For 19 crystals that contain titanium I computed the mean nearest-neighbour distance and longitudinal speed of sound with PET-OMat-S in UPET 0.3.1. The table gives the results.

```
crystal      structure  mean nearest-neighbour distance (Å)  longitudinal speed of sound (km/s)
Mg2TiO4         spinel                               1.9274                                8.34
Ti2VCr2N5           Cm                               2.0083                                8.20
Ti2VC2N           I4mm                               2.1061                                9.71
ZrTi2CN2          I4mm                               2.1219                                8.86
Hf3Ti5N8          P2/m                               2.1562                                7.14
HfTiSnN3          I4mm                               2.2197                                5.51
Ti3CoNi4Si4         Pm                               2.3584                                6.68
TiAlGa2P4           Pm                               2.3950                                5.78
TiCo4W           F-43m                               2.4695                                5.90
Ti2TaNi3Ge3       Amm2                               2.4716                                5.38
Ti5Co             R-3m                               2.5446                                6.14
TiMn2Co4Sb      P4/nmm                               2.5572                                5.62
Ti4AlSi4Ge3         C2                               2.5878                                6.81
TiNbSi2Ge2          C2                               2.5983                                6.63
TiCoAg2           P4mm                               2.6402                                4.24
Ti3Al8Mo          Imm2                               2.7129                                6.99
Ti3Mo5           Im-3m                               2.7347                                4.98
BaTiGa4         P6/mmm                               2.7474                                3.89
TiV3W8           P-4m2                               2.7628                                4.75
```

Of all entries, TiV3W8 shows the largest mean nearest-neighbour distance, at 2.7628 Å, while the smallest mean nearest-neighbour distance belongs to Mg2TiO4, at 1.9274 Å. The longitudinal speed of sound and the mean nearest-neighbour distance tend to run against each other: a higher longitudinal speed of sound mostly comes with a smaller mean nearest-neighbour distance. Compared with HfTiSnN3, Ti3Al8Mo has a higher longitudinal speed of sound (6.99 km/s against 5.51 km/s) and still a mean nearest-neighbour distance that is larger (2.7129 Å against 2.2197 Å).